# Crystals of space group P-4 that contain arsenic and their calculated band gap, lattice parameter a and density

For 10 crystals of space group P-4 that contain arsenic the table gives band gap, lattice parameter a and density. The numbers were calculated with PBEsol, run in VASP 6.6.1.

```
crystal       band gap (eV)  a (Å)  density (g/cm³)
Al2Ga2SbAsP2          0.915  5.683              4.1
ZnSnAsP               0.313  5.730              5.1
Na6AsPSe8             0.588  7.251              3.8
ZnSiAsP               1.077  5.473              4.1
ZnGeAsP               0.779  5.540              4.8
TaNb2AsO10            2.844  6.768              5.4
MgGeSbAs              0.443  6.219              4.4
Na6AsPS8              1.606  6.930              2.5
CdPbAsP               0.000  6.067              6.3
ZnSnSbAs              0.000  6.062              5.6
```

Na6AsPSe8 has the largest lattice parameter a in the table, 7.251 Å, while ZnSiAsP has the smallest, 5.473 Å. Plot lattice parameter a against density for this set and you get a scatter without an obvious trend. The mean lattice parameter a is 5.701 Å for the 4 crystals that contain zinc and 6.486 Å for all the others.